Table of minimum direct gap, maximum zone-centre phonon frequency without LO shift and density for crystals of space group Fm-3m that contain chlorine

The table below gives the minimum direct gap, maximum zone-centre phonon frequency without LO shift and density of 12 crystals of space group Fm-3m that contain chlorine, calculated with PBEsol in the unnamed plane-wave code. The mean atomic mass requires no calculation, being determined by the formula.

| crystal | minimum direct gap (eV) | max. phonon at Γ, no LO shift (cm⁻¹) | mean atomic mass (u) | density (g/cm³) |
|---|---|---|---|---|
| Cs2LiYCl6 | 4.8 | 281 | 57 | 3.43 |
| Cs2LiLaCl6 | 4.7 | 276 | 62 | 3.49 |
| Na6CdCl8 | 4.1 | 217 | 36 | 2.52 |
| Cs2ZrCl6 | 3.6 | 317 | 63 | 3.40 |
| Cs2ScAgCl6 | 3.2 | 296 | 63 | 3.81 |
| Cs2TeCl6 | 2.8 | 278 | 67 | 3.54 |
| Cs2AgBiCl6 | 2.7 | 273 | 80 | 4.34 |
| Rb2SnCl6 | 2.4 | 300 | 56 | 3.24 |
| Cs2AlAgCl6 | 2.0 | 315 | 61 | 3.96 |
| Cs2PtCl6 | 2.0 | 333 | 75 | 4.21 |
| Cs2CuBiCl6 | 1.8 | 268 | 75 | 4.48 |
| Cs2InAgCl6 | 0.8 | 276 | 70 | 4.16 |

The values of minimum direct gap span the interval between Cs2InAgCl6, with 0.8 eV, and Cs2LiYCl6, with 4.8 eV. The minimum direct gaps and densities broadly run in opposite directions: crystals with a larger minimum direct gap mostly show a lower density.

One departure from the tendency involves Cs2LiLaCl6 and Rb2SnCl6. Although Cs2LiLaCl6 has the larger minimum direct gap of the two, at 4.7 eV against 2.4 eV, its density of 3.49 g/cm³ is higher than the 3.24 g/cm³ of Rb2SnCl6. Cs2AgBiCl6 and Cs2AlAgCl6 likewise break the trend. The minimum direct gap of Cs2AgBiCl6 is larger, at 2.7 eV compared with 2.0 eV, whereas its density is higher: 4.34 g/cm³ against 3.96 g/cm³ for Cs2AlAgCl6. The mean minimum direct gap is 2.2 eV for the 4 crystals that contain silver and 3.3 eV for the remainder.